The table below lists the mean nearest-neighbour distance and surface energy of 9 films that contain lutetium, all calculated with MACE-MPA-0+D3(BJ) in MACE 0.3.16.

| crystal | crystal structure | film | mean nearest-neighbour distance (Å) | surface energy (J/m²) |
|---|---|---|---|---|
| LuSc2N3(010) | Immm | 6.9 Å | 2.217 | 1.8 |
| LuGaO3(11-20) | R3c | 5.4 Å | 1.964 | 1.4 |
| Lu2Si2O7(110) | C2/m | 5.3 Å | 1.731 | 1.4 |
| La2LuYO6(11-20) | P3m1 | 7.6 Å | 2.213 | 1.4 |
| LaLuO3(11-20) | P3m1 | 7.5 Å | 2.188 | 1.4 |
| NaLuO2(001) | I4_1/amd | 7.5 Å | 2.206 | 1.3 |
| Lu2O3(0001) | P-3m1 | 11.4 Å | 2.209 | 1.1 |
| LuVO4(001) | I4_1/a | 5.5 Å | 1.825 | 1.0 |
| Ba3Lu2O6(101) | I4/mmm | 8.4 Å | 2.254 | 0.9 |

The highest surface energy belongs to LuSc2N3(010) and the lowest surface energy to Ba3Lu2O6(101), with 1.8 J/m² and 0.9 J/m² respectively. We see no clear connection between the mean nearest-neighbour distance and the surface energy across these crystals. Take LuSc2N3(010) and La2LuYO6(11-20). Their mean nearest-neighbour distance is almost the same, 2.217 Å and 2.213 Å, but the surface energy comes out clearly different, 1.8 J/m² and 1.4 J/m².